VASP calculations with PBE give the product of resistivity and mean free path, elastic constant C44 and Drude plasma energy of the 14 crystals that contain ruthenium listed here.

```
crystal,structure,resistivity × mean free path (×10⁻¹⁶ Ω m²),C44 (GPa),Drude plasma energy (eV)
Co3Ru,Cu3Au type,4.49,167.2,6.412
AlRu2W,Heusler,9.22,117.3,3.935
TaCu2Ru,P4/mmm,11.14,108.2,4.417
NiRu2,CdI2 type,4.45,106.7,7.249
AlCu2Ru,F-43m,13.51,106.1,4.646
NbAl2Ru3,P-3m1,15.82,104.3,3.657
Al2CuRu,P4/mmm,12.38,99.9,5.483
AlAgRhRu,F-43m,8.69,97.3,4.246
TiTaRu2,Heusler,9.63,87.5,4.885
TiNbRu2,P4/mmm,9.79,85.4,4.691
AlCoAgRu,F-43m,9.57,81.8,4.450
TiNbRu2,Heusler,9.74,79.5,4.535
FeRu2Bi,Heusler,15.29,63.6,3.780
ScRu,CsCl type,6.38,44.3,7.306
```

No clear trend links the product of resistivity and mean free path to the elastic constant C44 for these crystals. The elastic constant C44 ranges from 44.3 GPa for ScRu to 167.2 GPa for Co3Ru. Co3Ru and NiRu2 have nearly the same product of resistivity and mean free path (4.49 ×10⁻¹⁶ Ω m² and 4.45 ×10⁻¹⁶ Ω m²) but clearly different elastic constants C44 (167.2 GPa and 106.7 GPa).